Below are 6 crystals of space group P6/mmm that contain tin with their density and volume per atom, all calculated with PET-MAD-S 1.6 using UPET 0.3.1.

```
crystal  density (g/cm³)  volume per atom (Å³)
PdSn                9.02                  20.7
PtSn               12.37                  21.1
SnSb                7.09                  28.2
Sn                  7.18                  27.4
CoSn                8.89                  16.6
SrSn2               5.51                  32.7
```

As a tendency, the volume per atom is smaller where the density is higher. The tendency does not hold for PtSn against CoSn. With a density of 12.37 g/cm³ against 8.89 g/cm³, PtSn still has a volume per atom of 21.1 Å³, which is larger than the 16.6 Å³ of CoSn. Why is PtSn denser than CoSn despite its larger volume per atom? Its atoms are heavier on average, 156.9 u against 88.8 u, and density is mean atomic mass divided by volume per atom.